# Table of band gap, volume per atom, density and formation energy for crystals of space group P6_3/mcm

For 8 crystals of space group P6_3/mcm, the band gap, volume per atom, density and formation energy were calculated with LDA using CP2K 2026.2, and the results are given below.

| crystal | band gap (eV) | volume per atom (Å³) | density (g/cm³) | formation energy (eV/atom) |
|---|---|---|---|---|
| B2SbN3 | 0.1 | 10.55 | 4.862 | -0.5416 |
| AlB2N3 | 2.9 | 10.64 | 2.356 | -1.3147 |
| InB2N3 | 2.3 | 11.89 | 4.152 | -0.7721 |
| ScB2N3 | 0.9 | 13.33 | 2.255 | -1.2512 |
| Zr5SiSb3 | 0.0 | 19.96 | 7.851 | -0.9084 |
| Zr5Sb3As | 0.0 | 20.24 | 8.172 | -0.9438 |
| Zr5GaSn3 | 0.0 | 20.30 | 8.016 | -0.7471 |
| Zr5AlSn3 | 0.0 | 20.38 | 7.598 | -0.6756 |

The 4 crystals that contain boron have a mean band gap of 1.6 eV, the others a mean of 0.0 eV. Crystals with a larger band gap mostly have a lower density, though not without exception. The tendency does not hold for AlB2N3 and ScB2N3. With 2.9 eV against 0.9 eV, AlB2N3 leads in band gap, while its density of 2.356 g/cm³ is higher than the 2.255 g/cm³ of ScB2N3.